### Computed isotopically pure lattice thermal conductivity at 300 K and elastic constant C33 for a set of crystals of space group P-4m2

For 8 crystals of space group P-4m2, the isotopically pure lattice thermal conductivity at 300 K and elastic constant C33 were calculated with PBEsol. The program used was VASP 6.6.1. The table below shows the results.

```
crystal  lattice thermal conductivity at 300 K, single isotopes (W/(m K))  C33 (GPa)
In2SbP                                                                 12      75.60
In3AsP2                                                                27      88.92
AlInAs2                                                                20      89.59
In4AsP3                                                                33      90.04
MgZnS2                                                                 17      90.48
Ga4AsP3                                                                42     128.58
Si7Ge                                                                  58     151.29
GaAl3N4                                                               120     278.77
```

GaAl3N4 has the highest isotopically pure lattice thermal conductivity at 300 K, 120 W/(m K). In2SbP has the lowest, 12 W/(m K). In general, the isotopically pure lattice thermal conductivity at 300 K is higher where the elastic constant C33 is higher, although there are exceptions. MgZnS2 and In3AsP2 do not follow this tendency. MgZnS2 has the higher elastic constant C33 (90.48 GPa against 88.92 GPa), but its isotopically pure lattice thermal conductivity at 300 K is lower (17 W/(m K) against 27 W/(m K)). Averaged over the 4 crystals that contain indium, the isotopically pure lattice thermal conductivity at 300 K is 23 W/(m K). Averaged over the rest, it is 59 W/(m K).